# Computed formation energy and lattice parameter c for a set of crystals of space group P6/mmm

For 6 crystals of space group P6/mmm, the formation energy and lattice parameter c given below were obtained from optB88-vdW calculations performed with VASP. The mean atomic mass is not a calculated quantity but follows directly from the chemical formula.

```
crystal  formation energy (eV/atom)   c (Å)  mean atomic mass (u)
LaPt5                         -0.79  4.4485                   186
KIn9Co2                       -0.08  4.2719                    99
LaNi5                         -0.32  3.9690                    72
KGa9Co2                       -0.25  3.8641                    65
KAl9Co2                       -0.37  3.8571                    33
KMg9Co2                        0.07  4.0680                    31
```

Crystals with a larger lattice parameter c tend to have a higher mean atomic mass as well. An exception is KMg9Co2: its lattice parameter c (4.0680 Å) is larger than that of KGa9Co2 (3.8641 Å), yet its mean atomic mass (31 u) is lower than that of KGa9Co2 (65 u).